Calculated values of mean nearest-neighbour distance and surface energy are given for 15 films that contain nickel. The calculations used PET-OMat-S in UPET 0.3.1.

\begin{tabular}{lrrrr}
\hline
crystal & crystal structure & film & mean nearest-neighbour distance (Å) & surface energy (J/m²) \\
\hline
FeNiB2(010) & Amm2 & 4.4 Å & 1.9269 & 2.84 \\
Be3Ni(100) & I4/mmm & 7.8 Å & 2.1841 & 2.33 \\
NiS(11-20) & R3m & 18.8 Å & 2.2154 & 0.48 \\
CoNiSi(100) & Pnma & 7.4 Å & 2.2988 & 2.14 \\
NiSi(010) & Pmmn & 14.6 Å & 2.3295 & 1.66 \\
CdNiSe2(11-20) & R3m & 4.1 Å & 2.3461 & 0.27 \\
AlNi(001) & P2\_13 & 11.6 Å & 2.4081 & 1.87 \\
CoNiCu(010) & Imm2 & 3.6 Å & 2.4103 & 2.10 \\
Al3CoNi2(100) & Cmmm & 8.1 Å & 2.4399 & 1.63 \\
NiSe(10-10) & NiAs type & 6.3 Å & 2.4402 & 0.40 \\
FeNi(110) & P4/mmm & 7.1 Å & 2.4734 & 2.49 \\
Fe2Ni(001) & I4/mmm & 5.5 Å & 2.4761 & 2.54 \\
AlNiCu(010) & Imm2 & 5.0 Å & 2.4805 & 1.92 \\
ZrVNi4(100) & C2/m & 11.7 Å & 2.4863 & 2.05 \\
TiNi(100) & Cmcm & 8.4 Å & 2.4864 & 2.02 \\
\hline
\end{tabular}

In this table the mean nearest-neighbour distance and the surface energy show no clear relation.